**On the effective electron mass and minimum direct gap of crystals of space group Pmm2**

Calculations with PBEsol in VASP 6.6.1 gave the effective electron mass and minimum direct gap of 8 crystals of space group Pmm2, which are collected in the table below.

| crystal | electron mass (mₑ) | minimum direct gap (eV) |
|---|---|---|
| CaHf2PbO6 | 0.687 | 3.3 |
| Ta2O5 | 0.560 | 2.6 |
| Ba2TaBiO6 | 1.126 | 2.3 |
| CaZnAsI | 0.203 | 1.6 |
| CaMgAsBr | 0.194 | 1.2 |
| Zn6Te2SeS3 | 0.118 | 1.1 |
| Zr2GeSnO8 | 0.288 | 1.0 |
| Cd6Te2SeS3 | 0.063 | 0.5 |

The table showed a tendency for the minimum direct gap to be larger in crystals where the effective electron mass was larger. This tendency did not hold for Zr2GeSnO8 and CaMgAsBr. Although Zr2GeSnO8 had the larger effective electron mass (0.288 mₑ against 0.194 mₑ), its minimum direct gap of 1.0 eV was smaller than the 1.2 eV of CaMgAsBr. Of the crystals in the table, Ba2TaBiO6 had the largest effective electron mass, at 1.126 mₑ, and Cd6Te2SeS3 the smallest, at 0.063 mₑ. The 4 crystals that contain oxygen had a mean effective electron mass of 0.665 mₑ, compared with 0.145 mₑ for the others.